# Table of mean nearest-neighbour distance, density of states near the Fermi level and formation energy for crystals of space group R3m

For each of 10 crystals of space group R3m, the table gives the mean nearest-neighbour distance, density of states near the Fermi level and formation energy as calculated with PBE in VASP 6.6.1.

```json
[
  {"crystal": "Nb3V3Fe2", "mean nearest-neighbour distance (Å)": 2.59, "DOS within 0.2 eV of the Fermi level (states/eV per atom)": 0.814, "formation energy (eV/atom)": -0.041},
  {"crystal": "TaWSiC", "mean nearest-neighbour distance (Å)": 2.28, "DOS within 0.2 eV of the Fermi level (states/eV per atom)": 0.725, "formation energy (eV/atom)": -0.137},
  {"crystal": "CrWMoC2", "mean nearest-neighbour distance (Å)": 2.06, "DOS within 0.2 eV of the Fermi level (states/eV per atom)": 0.624, "formation energy (eV/atom)": 0.027},
  {"crystal": "HfTi2V2N5", "mean nearest-neighbour distance (Å)": 2.12, "DOS within 0.2 eV of the Fermi level (states/eV per atom)": 0.594, "formation energy (eV/atom)": -1.407},
  {"crystal": "Ni3IrSn4", "mean nearest-neighbour distance (Å)": 2.64, "DOS within 0.2 eV of the Fermi level (states/eV per atom)": 0.468, "formation energy (eV/atom)": -0.113},
  {"crystal": "TaSiC2", "mean nearest-neighbour distance (Å)": 1.97, "DOS within 0.2 eV of the Fermi level (states/eV per atom)": 0.391, "formation energy (eV/atom)": 0.061},
  {"crystal": "Hf2Ti2NbN5", "mean nearest-neighbour distance (Å)": 2.19, "DOS within 0.2 eV of the Fermi level (states/eV per atom)": 0.370, "formation energy (eV/atom)": -1.581},
  {"crystal": "HfCoSi2Ge2", "mean nearest-neighbour distance (Å)": 2.41, "DOS within 0.2 eV of the Fermi level (states/eV per atom)": 0.287, "formation energy (eV/atom)": -0.292},
  {"crystal": "Ta2Si3C5", "mean nearest-neighbour distance (Å)": 1.95, "DOS within 0.2 eV of the Fermi level (states/eV per atom)": 0.280, "formation energy (eV/atom)": -0.054},
  {"crystal": "Ga4Sb2AsP", "mean nearest-neighbour distance (Å)": 2.51, "DOS within 0.2 eV of the Fermi level (states/eV per atom)": 0.042, "formation energy (eV/atom)": -0.216}
]
```

The mean nearest-neighbour distance does not follow the formation energy in any consistent way here.